Crystals of space group Amm2 that contain gallium: mean nearest-neighbour distance, band gap and density

Using GPAW with r2SCAN, the mean nearest-neighbour distance, band gap and density were calculated for 16 crystals of space group Amm2 that contain gallium. The table shows the results.

```json
[
  {"crystal": "Ga2In6Te7S", "mean nearest-neighbour distance (Å)": 2.829, "band gap (eV)": 0.17, "density (g/cm³)": 5.872},
  {"crystal": "Al3GaSb4", "mean nearest-neighbour distance (Å)": 2.663, "band gap (eV)": 0.87, "density (g/cm³)": 4.531},
  {"crystal": "Ta3Nb3Ga4", "mean nearest-neighbour distance (Å)": 2.576, "band gap (eV)": 0.00, "density (g/cm³)": 10.957},
  {"crystal": "Al3GaSb3As", "mean nearest-neighbour distance (Å)": 2.574, "band gap (eV)": 0.20, "density (g/cm³)": 4.434},
  {"crystal": "Ga2In2SbAs3", "mean nearest-neighbour distance (Å)": 2.551, "band gap (eV)": 0.00, "density (g/cm³)": 5.489},
  {"crystal": "Al3GaSb2As2", "mean nearest-neighbour distance (Å)": 2.533, "band gap (eV)": 0.82, "density (g/cm³)": 4.349},
  {"crystal": "Al3GaSbAs3", "mean nearest-neighbour distance (Å)": 2.488, "band gap (eV)": 0.56, "density (g/cm³)": 4.212},
  {"crystal": "Ga4SbAs3", "mean nearest-neighbour distance (Å)": 2.482, "band gap (eV)": 0.18, "density (g/cm³)": 5.337},
  {"crystal": "Ga3InAs4", "mean nearest-neighbour distance (Å)": 2.480, "band gap (eV)": 0.42, "density (g/cm³)": 5.344},
  {"crystal": "AlGaIn6S8", "mean nearest-neighbour distance (Å)": 2.479, "band gap (eV)": 0.92, "density (g/cm³)": 4.223},
  {"crystal": "GaAl3As4", "mean nearest-neighbour distance (Å)": 2.459, "band gap (eV)": 1.57, "density (g/cm³)": 4.075},
  {"crystal": "Ga2In2AsP3", "mean nearest-neighbour distance (Å)": 2.444, "band gap (eV)": 1.01, "density (g/cm³)": 4.721},
  {"crystal": "Ga4SbAs2P", "mean nearest-neighbour distance (Å)": 2.442, "band gap (eV)": 0.22, "density (g/cm³)": 5.094},
  {"crystal": "MnCr3Ga2", "mean nearest-neighbour distance (Å)": 2.434, "band gap (eV)": 0.00, "density (g/cm³)": 8.021},
  {"crystal": "Mn3CrGa2", "mean nearest-neighbour distance (Å)": 2.414, "band gap (eV)": 0.00, "density (g/cm³)": 8.440},
  {"crystal": "Al2Ga2AsP3", "mean nearest-neighbour distance (Å)": 2.384, "band gap (eV)": 1.71, "density (g/cm³)": 3.547}
]
```

A mean band gap of 0.95 eV is found for the 7 crystals that contain aluminium, and one of 0.22 eV for the others. On the whole, the density is lower where the band gap is larger. Ga2In2AsP3 goes against this tendency. Its band gap is larger than that of Al3GaSbAs3 (1.01 eV against 0.56 eV), yet its density, 4.721 g/cm³, is higher than the 4.212 g/cm³ of Al3GaSbAs3.